## Crystals of space group Pmm2 and their band gap, effective electron mass and effective hole mass

For this table we took 7 crystals of space group Pmm2 and ran LDA calculations in VASP 6.6.1 to get their band gap, effective electron mass and effective hole mass. The structures we used had already been relaxed with r2SCAN, a different method from the one used here. Mean atomic mass was taken straight from the formula rather than from the calculations.

```
crystal        mean atomic mass (u)  band gap (eV)  electron mass (mₑ)  hole mass (mₑ)
TiSi2Ge4SnO16                 32.05          1.541                1.21            1.36
BaSrTi2O6                     41.67          1.877                0.62            1.18
Mg8Te7Se                      72.91          2.020                0.18            0.41
MgCdSeS                       61.94          1.424                0.15            0.37
BeCdSeS                       58.11          1.367                0.17            0.33
Zn8Te7Se                      93.45          0.836                0.08            0.18
Cd8Te7Se                     116.97          0.330                0.03            0.10
```

When we lined up effective hole mass against effective electron mass, the crystals with a larger effective hole mass mostly had a larger effective electron mass too, though not in every case. One exception was MgCdSeS against BeCdSeS. MgCdSeS had the larger effective hole mass (0.37 mₑ against 0.33 mₑ), yet its effective electron mass was smaller, 0.15 mₑ against 0.17 mₑ. When we split the table, the 3 crystals that contain tellurium averaged an effective electron mass of 0.10 mₑ and the rest one of 0.54 mₑ. Of all the crystals, TiSi2Ge4SnO16 had the largest effective electron mass, 1.21 mₑ, and Cd8Te7Se had the smallest effective electron mass, 0.03 mₑ.

Whether each of these crystals can be made was not something these calculations could answer, and some of them exist only on paper.